Films with (11-20) faces: minimum direct gap, ionisation energy and electron affinity

For 7 films with (11-20) faces, the table reports the minimum direct gap, ionisation energy and electron affinity. These are calculated values: the unnamed code was used with r2SCAN throughout. The geometries were not relaxed with the method used for the values here, but with LDA.

\begin{tabular}{lrrrrr}
\hline
crystal & crystal structure & film & minimum direct gap (eV) & ionisation energy (eV) & electron affinity (eV) \\
\hline
MgSnTeS(11-20) & R3m & 10.1 Å & 0.81 & 4.6 & 3.742 \\
Al2InBSb4(11-20) & R3m & 10.5 Å & 0.64 & 4.7 & 4.186 \\
MgSnN2(11-20) & R3m & 8.4 Å & 0.48 & 5.1 & 4.659 \\
Ga2AsP(11-20) & R3m & 7.8 Å & 1.85 & 5.4 & 4.064 \\
In4As3N(11-20) & R3m & 4.1 Å & 1.89 & 5.5 & 3.631 \\
In2S3(11-20) & R-3 & 12.9 Å & 1.55 & 6.9 & 5.315 \\
MgSiO3(11-20) & R-3 & 9.4 Å & 4.52 & 7.0 & 2.481 \\
\hline
\end{tabular}

The largest minimum direct gap in the table belongs to MgSiO3(11-20), at 4.52 eV. The smallest belongs to MgSnN2(11-20), at 0.48 eV. There is a tendency, with some exceptions, for the ionisation energy to be higher in crystals where the minimum direct gap is larger. Compare MgSnTeS(11-20) with MgSnN2(11-20). Although MgSnTeS(11-20) has the larger minimum direct gap (0.81 eV, against 0.48 eV for MgSnN2(11-20)), its ionisation energy of 4.6 eV is lower than the 5.1 eV of MgSnN2(11-20).